## Calculated formation energy and band gap for crystals that contain oxygen

Each row is one of 12 crystals that contain oxygen, and the columns give the formation energy and band gap. The numbers are calculated, using PBE as implemented in ABINIT.

```json
[
  {"crystal": "Hf2TiGeO8 (P1)", "formation energy (eV/atom)": -2.8680, "band gap (eV)": 3.1},
  {"crystal": "SnO2 (P3_121)", "formation energy (eV/atom)": -1.2627, "band gap (eV)": 1.8},
  {"crystal": "ScAlO3 (R32)", "formation energy (eV/atom)": -3.1761, "band gap (eV)": 4.4},
  {"crystal": "Sr2ZrHfO6 (P4/mmm)", "formation energy (eV/atom)": -3.2574, "band gap (eV)": 3.5},
  {"crystal": "GaIn3O6 (R3)", "formation energy (eV/atom)": -1.5420, "band gap (eV)": 1.2},
  {"crystal": "LiNbO3 (P4/mbm)", "formation energy (eV/atom)": -2.4594, "band gap (eV)": 1.8},
  {"crystal": "NaScNb2O6 (P4/mmm)", "formation energy (eV/atom)": -2.4074, "band gap (eV)": 0.0},
  {"crystal": "ZrHf3O8 (C2/m)", "formation energy (eV/atom)": -3.4366, "band gap (eV)": 3.7},
  {"crystal": "TiO2 (P4_2/mnm)", "formation energy (eV/atom)": -3.0191, "band gap (eV)": 1.9},
  {"crystal": "LiNb2HO6 (R3)", "formation energy (eV/atom)": -2.1458, "band gap (eV)": 3.1},
  {"crystal": "CsNbO3 (cubic perovskite)", "formation energy (eV/atom)": -2.2282, "band gap (eV)": 1.4},
  {"crystal": "SrCuOF (P4/nmm)", "formation energy (eV/atom)": -2.0033, "band gap (eV)": 0.0}
]
```

The band gap and the formation energy mostly pull in opposite directions here. Where the band gap is larger, the formation energy is usually lower. One pair that breaks the pattern is SnO2 and NaScNb2O6. The band gap of SnO2 is 1.8 eV and that of NaScNb2O6 is 0.0 eV, yet the formation energy of SnO2, -1.2627 eV/atom, is higher than the -2.4074 eV/atom of NaScNb2O6. Comparing LiNb2HO6 with LiNbO3 likewise goes against the trend. With 3.1 eV, LiNb2HO6 has a larger band gap than LiNbO3 at 1.8 eV, but LiNb2HO6 ends up with a formation energy of -2.1458 eV/atom, which is higher than the -2.4594 eV/atom we get for LiNbO3.